For this exercise we calculated the mean nearest-neighbour distance and surface energy of 7 films with (010) faces that contain arsenic with SevenNet-l3i5, using SevenNet, and collected the results in the table.

| crystal | crystal structure | film | mean nearest-neighbour distance (Å) | surface energy (J/m²) |
|---|---|---|---|---|
| CrFeAs2(010) | Pmc2_1 | 12.1 Å | 2.330 | 1.75 |
| FeAsS(010) | P2_1/c | 5.6 Å | 2.251 | 1.01 |
| Ga6As5P(010) | Cm | 6.1 Å | 2.417 | 0.58 |
| Ga3SbAs2(010) | Imm2 | 12.5 Å | 2.510 | 0.56 |
| AlGa2As3(010) | Imm2 | 18.1 Å | 2.472 | 0.53 |
| Ga2InAs3(010) | Imm2 | 18.7 Å | 2.506 | 0.51 |
| Sr3As4(010) | Fdd2 | 13.3 Å | 2.788 | 0.43 |

Crystals with a larger mean nearest-neighbour distance mostly have a lower surface energy, although this is a tendency rather than a strict rule. A counterexample is found in CrFeAs2(010) and FeAsS(010): 2.330 Å against 2.251 Å in mean nearest-neighbour distance, so CrFeAs2(010) has the larger mean nearest-neighbour distance, but 1.75 J/m² against 1.01 J/m² in surface energy, so its surface energy is higher. No crystal in the table exceeds CrFeAs2(010) in surface energy (1.75 J/m²), and none falls below Sr3As4(010) (0.43 J/m²).